**Memo on density and volume per atom of crystals of space group P4/mmm that contain silicon**

This memo covers 16 crystals of space group P4/mmm that contain silicon. For each one the table gives the density and volume per atom, calculated with PBEsol in VASP 6.6.1.

```
crystal      density (g/cm³)  volume per atom (Å³)
FeSi2                  5.075                 12.22
Er2ZnSi                8.559                 20.76
TiRu2Si                8.824                 13.08
TiTaSi2                7.242                 16.34
TiNiSi4                4.197                 14.43
HfNiSi2                8.776                 13.88
ZrNiSi2                6.045                 14.15
Al7Si                  2.834                 15.89
TiNiSi2                5.434                 12.43
Co2IrSi3               9.653                 11.31
V2SiN                  5.255                 11.37
ZnSiSb2                6.706                 20.86
HfNbSi2                7.760                 17.52
NiAuSi4                6.640                 15.34
MgSiSb2                5.531                 22.21
Fe2Ni2Pd5Si           10.046                 13.05
```

Knowing the volume per atom of a crystal in this set tells me little about its density. For reference: density equals mean atomic mass divided by volume per atom, times 1.6605 to get g/cm³ when the mass is in u and the volume in Å³. With values of 11.31 Å³ and 11.37 Å³, Co2IrSi3 and V2SiN are almost equal in volume per atom, yet their density differs clearly: 9.653 g/cm³ against 5.255 g/cm³. Along the series TiNiSi2 5.434 g/cm³, ZrNiSi2 6.045 g/cm³, HfNiSi2 8.776 g/cm³, only one element changes, moving down its group, and the density rises at every step. No crystal in the table exceeds Fe2Ni2Pd5Si in density (10.046 g/cm³), and none falls below Al7Si (2.834 g/cm³).